## Results for crystals of four elements: density and density of states near the Fermi level

Calculations with PBE+D3(BJ) in VASP gave the density and density of states near the Fermi level of 8 crystals of four elements. These values are collected in the table. The mean atomic mass was worked out from the formula. The calculations did not produce it.

```
crystal            density (g/cm³)  DOS within 0.2 eV of the Fermi level (states/eV per atom)  mean atomic mass (u)
InAuAsCl (Pmn2_1)            7.577                                                      0.213                   106
PtSnSe3S (P3m1)              7.366                                                      0.137                    97
WMoP2F2 (P-6m2)              7.197                                                      0.971                    63
CoAg2GeO4 (P-3m1)            6.648                                                      0.305                    51
TaSn2Se3S3 (P3m1)            6.159                                                      0.244                    83
AlAuSeS (R3m)                6.033                                                      0.131                    84
MoSnSe2S2 (P3m1)             5.828                                                      0.249                    73
TiSnTe2S2 (Pm)               5.330                                                      0.349                    81
```

The density of states near the Fermi level ranges from 0.131 states/eV per atom for AlAuSeS to 0.971 states/eV per atom for WMoP2F2. Where the mean atomic mass is higher, the density of states near the Fermi level is mostly lower. InAuAsCl is an exception. Its mean atomic mass is higher than that of AlAuSeS, 106 u against 84 u. Yet its density of states near the Fermi level is higher, 0.213 states/eV per atom against 0.131 states/eV per atom. Calculations of this kind do not show whether all these crystals can be made. Some exist only on paper.